The table lists formation energy and mean nearest-neighbour distance for 10 crystals that contain palladium. All values were calculated at the PBEsol level with GPAW 26.7.0.

```
crystal	formation energy (eV/atom)	mean nearest-neighbour distance (Å)
PdPt3Si4 (P2_1/m)	-0.6960	2.43
TiPd4Ge (P-6m2)	-0.4840	2.56
Zr3Al3Ag2Pd (P-62m)	-0.4817	2.67
AgPd2Sn2 (P3m1)	-0.3955	2.69
PdReS4 (Imma)	-0.2484	2.37
Cu4Au3PdSn4 (Amm2)	-0.1744	2.66
FeNiPdPt (P2/m)	-0.0875	2.62
NiPd2Mo2Si4 (P3m1)	-0.0807	2.39
Ag2PdSn (P3m1)	-0.0534	2.76
Ni3Pd (Cu3Au type)	0.0338	2.54
```

In these crystals, formation energy and mean nearest-neighbour distance do not appear to be related in any clear way. The largest mean nearest-neighbour distance in the table belongs to Ag2PdSn, at 2.76 Å. The smallest belongs to PdReS4, at 2.37 Å.